The following mean nearest-neighbour distance, elastic constant C33 and elastic constant C13 values were obtained from SevenNet calculations with SevenNet-l3i5. The set comprised 7 crystals of three elements.

<table>
<tr><th>crystal</th><th>mean nearest-neighbour distance (Å)</th><th>C33 (GPa)</th><th>C13 (GPa)</th></tr>
<tr><td>Hf3Si3N8 (R3)</td><td>1.8152</td><td>364</td><td>94</td></tr>
<tr><td>CrMoN2 (P4/mmm)</td><td>2.1194</td><td>536</td><td>175</td></tr>
<tr><td>Al4CuRu (R-3m)</td><td>2.5251</td><td>145</td><td>75</td></tr>
<tr><td>Ta2AsP (P-6m2)</td><td>2.5789</td><td>338</td><td>122</td></tr>
<tr><td>ScInSe3 (R-3c)</td><td>2.6031</td><td>49</td><td>32</td></tr>
<tr><td>AlGa2Sb3 (P3m1)</td><td>2.6799</td><td>60</td><td>18</td></tr>
<tr><td>Sr5AlIn4 (P4/mmm)</td><td>3.4942</td><td>35</td><td>25</td></tr>
</table>

Of all entries, Sr5AlIn4 had the largest mean nearest-neighbour distance (3.4942 Å) and Hf3Si3N8 the smallest (1.8152 Å). In most cases, the crystals with the higher elastic constant C33 showed the smaller mean nearest-neighbour distance. The trend did not hold for CrMoN2 compared with Hf3Si3N8. Although CrMoN2 had the higher elastic constant C33 (536 GPa versus 364 GPa), its mean nearest-neighbour distance (2.1194 Å) was larger than that of Hf3Si3N8 (1.8152 Å).